## Band gaps of crystals that contain nitrogen

Using Quantum ESPRESSO, the band gaps were calculated at the PBE+D3(BJ) level for 12 crystals that contain nitrogen, and the values are summarised in the following table. Prior to these calculations, all structures were relaxed with PBE. The column for mean atomic mass requires no calculation, since it is fixed by the formula of each crystal.

```
crystal    structure  band gap (eV)  mean atomic mass (u)
Sn3N4         P6_3/m           0.00                 58.88
Sn3N4           P31c           0.17                 58.88
AlGaIn4N6         Cm           0.39                 53.34
GaInN2         P-4m2           0.18                 53.14
AlIn2N3           Cm           0.65                 49.77
Ga3InN4        P-43m           0.84                 47.50
GaN        NiAs type           1.08                 41.87
Ge3N4         P6_3/m           1.89                 39.13
AlGaPN          P3m1           0.00                 35.42
Ge2SiN4       P2_1/m           2.69                 32.77
Si2GeN4       P2_1/m           3.49                 26.40
Si3N4         P6_3/m           4.25                 20.04
```

- The series Si3N4 4.25 eV, Ge3N4 1.89 eV, Sn3N4 (P6_3/m) 0.00 eV differs only in one element, taken successively down a group, and the band gap falls monotonically along it.
- In general, the mean atomic mass tends to be lower where the band gap is larger.
- This tendency is not without exceptions. AlIn2N3 has a larger band gap than AlGaPN (0.65 eV against 0.00 eV), yet its mean atomic mass is higher (49.77 u against 35.42 u).